The table below lists the minimum direct gap, mean nearest-neighbour distance and surface energy of 9 films that contain aluminium, all calculated with PBEsol in VASP 6.6.1.

| crystal | crystal structure | film | minimum direct gap (eV) | mean nearest-neighbour distance (Å) | surface energy (J/m²) |
|---|---|---|---|---|---|
| Al2In3Sb4As(11-20) | R3m | 8.9 Å | 1.1 | 2.6690 | 0.4 |
| AlGa2SbP2(11-20) | P3m1 | 4.0 Å | 1.7 | 2.3471 | 0.6 |
| AlIn4As5(100) | I-4m2 | 6.4 Å | 0.7 | 2.5823 | 0.6 |
| AlGaInAs3(010) | Imm2 | 10.3 Å | 1.0 | 2.4802 | 0.7 |
| Al2Ga2InP5(100) | I-4m2 | 5.9 Å | 0.5 | 2.3697 | 0.9 |
| AlB3N4(11-20) | P3m1 | 6.7 Å | 2.3 | 1.5450 | 1.1 |
| AlIn3N4(11-20) | P3m1 | 3.4 Å | 1.5 | 1.9518 | 1.2 |
| Sc4AlN5(010) | Immm | 8.9 Å | 0.3 | 2.1389 | 1.3 |
| GaAlN2(010) | Pmc2_1 | 16.3 Å | 2.5 | 1.8798 | 1.8 |

The surface energy is highest for GaAlN2(010) and lowest for Al2In3Sb4As(11-20), with values of 1.8 J/m² and 0.4 J/m² respectively. There is a general tendency for the surface energy to decrease as the mean nearest-neighbour distance increases, with some departures from it. Sc4AlN5(010) and AlB3N4(11-20) run counter to this tendency. Sc4AlN5(010) has the larger mean nearest-neighbour distance of the two, 2.1389 Å against 1.5450 Å, but a higher surface energy, 1.3 J/m² against 1.1 J/m².